**The band gap and maximum atomic spin moment of crystals of space group R3 that contain oxygen as calculated**

Calculations with TPSS in VASP supply the band gap and maximum atomic spin moment of 7 crystals of space group R3 that contain oxygen, and the table collects the results. Before these calculations, the crystal structures had been relaxed with a different method, namely PBEsol. The mean atomic mass requires no calculation of the crystal at all, since it follows from the formula. A calculation of this sort does not establish that a crystal can be made, and some of the crystals considered here exist only on paper.

| crystal | band gap (eV) | mean atomic mass (u) | max. spin moment of an atom (μB) |
|---|---|---|---|
| MgCuGeSnO6 | 0.000 | 37.5 | 0.646 |
| Mg2TaMoO6 | 0.181 | 42.2 | 0.871 |
| SrTiFe2O6 | 0.856 | 34.3 | 3.703 |
| CaTiFe2O6 | 0.861 | 29.6 | 3.715 |
| BaTiFe2O6 | 0.903 | 39.3 | 3.723 |
| TiFe2PbO6 | 0.878 | 46.3 | 3.739 |
| HfFe2PbO6 | 1.004 | 59.3 | 3.771 |

- The band gap ranges from 0.000 eV for MgCuGeSnO6 up to 1.004 eV for HfFe2PbO6, so these two crystals mark the smallest and the largest band gap in the table.
- If we order the crystals by maximum atomic spin moment, we see that those with a larger maximum atomic spin moment mostly also have a larger band gap, though not in every case.
- Compare TiFe2PbO6 with BaTiFe2O6: TiFe2PbO6 has the larger maximum atomic spin moment, 3.739 μB against 3.723 μB, while its band gap of 0.878 eV is smaller than the 0.903 eV of BaTiFe2O6.
- Among the crystals in the table, 4 contain titanium. Their mean band gap is 0.875 eV, whereas the mean for the others is 0.395 eV.
- Along CaTiFe2O6 0.861 eV, SrTiFe2O6 0.856 eV, BaTiFe2O6 0.903 eV, where only one element changes down its group, the band gap changes direction along the way rather than moving steadily.